Each row holds one of 13 point defects in crystals that contain selenium, together with its gap between filled and empty levels and maximum shift of a host atom. The values come from r2SCAN calculations run in the unnamed code.

| crystal | crystal structure | defect | gap between filled and empty levels (eV) | max. shift of a host atom (Å) |
|---|---|---|---|---|
| HfSn3SeS7 | R3m | Sn interstitial, cell of 25 atoms | 0.0 | 0.28 |
| Sc2Se3 | R-3 | Sc interstitial, cell of 41 atoms | 0.0 | 0.22 |
| MgZn4SeS4 | R3m | F interstitial, cell of 31 atoms | 0.0 | 0.32 |
| InCuSe2 | P-4m2 | Cu interstitial, cell of 33 atoms | 0.0 | 0.20 |
| Zn2SeS | R3m | Zn vacancy (next to 1 S and 3 Se), cell of 27 atoms | 0.0 | 0.16 |
| ZrPtSn2Se4S4 | – | Sn-on-Se antisite (next to 2 Sn and 1 Zr), sheet, cell of 36 atoms | 0.0 | 0.72 |
| Zn2CdSe3 | P6_3mc | Zn vacancy (site 1 of 2), cell of 47 atoms | 0.0 | 0.28 |
| ZnCd3HgSe5 | Cm | Cd vacancy (site 2 of 4), cell of 39 atoms | 0.0 | 0.31 |
| MgCd5Se6 | P3m1 | Cd vacancy (site 4 of 5), cell of 47 atoms | 0.0 | 0.27 |
| Mg2SnPbSe4 | Pmm2 | Se vacancy (site 1 of 4), cell of 31 atoms | 0.6 | 0.44 |
| Tl3AsSe2S | Cm | Tl-on-As antisite, cell of 28 atoms | 0.7 | 0.45 |
| Na4SeSO8 | F222 | Na interstitial, cell of 29 atoms | 1.4 | 0.42 |
| BaSc2Se4O12 | P-1 | Se interstitial, cell of 39 atoms | 2.6 | 1.15 |

Sorting by maximum shift of a host atom brings out a trend: the gap between filled and empty levels is mostly larger where the maximum shift of a host atom is larger, even if not in every case. Not every pair follows this. The Sn-on-Se antisite in ZrPtSn2Se4S4 has a larger maximum shift of a host atom than the Na interstitial in Na4SeSO8, 0.72 Å against 0.42 Å, yet its gap between filled and empty levels is smaller: 0.0 eV against 1.4 eV. Of all entries, the Se interstitial in BaSc2Se4O12 has the largest maximum shift of a host atom (1.15 Å) and the Zn vacancy in Zn2SeS the smallest (0.16 Å).